The table below lists the mean nearest-neighbour distance and surface energy of 11 films that contain nitrogen. All values were calculated with PET-OMat-S in UPET.

```
crystal         crystal structure    film  mean nearest-neighbour distance (Å)  surface energy (J/m²)
ZrN(001)                rock salt   6.9 Å                               2.2494                   1.15
NbCr2MoN2(110)               P4mm   8.5 Å                               2.0079                   1.57
BaHfN2(11-20)                 R3m   3.6 Å                               2.2631                   0.51
Sc3GaN4(100)               I4/mmm  11.2 Å                               2.1719                   0.99
Al2PN(11-20)                  R3m  10.3 Å                               1.9983                   0.35
AlWN2(11-20)                 P3m1   8.9 Å                               1.8929                   1.52
InN(11-20)               wurtzite   7.2 Å                               2.1238                   1.26
TiN(001)                rock salt  12.6 Å                               2.0832                   1.10
Sr4In2PN(010)                Amm2   7.9 Å                               2.7133                   0.49
GaBSbN(11-20)                 R3m   5.2 Å                               1.7850                   0.45
ZrTi2N3(10-10)              P-3m1   8.0 Å                               2.0339                   2.43
```

For these crystals the mean nearest-neighbour distance and the surface energy appear unrelated, at least in any way that is clear from the table. The mean nearest-neighbour distance hardly differs between NbCr2MoN2(110) and Al2PN(11-20), at 2.0079 Å and 1.9983 Å. Their surface energies, 1.57 J/m² and 0.35 J/m², differ clearly. The surface energy ranges from 0.35 J/m² for Al2PN(11-20) to 2.43 J/m² for ZrTi2N3(10-10).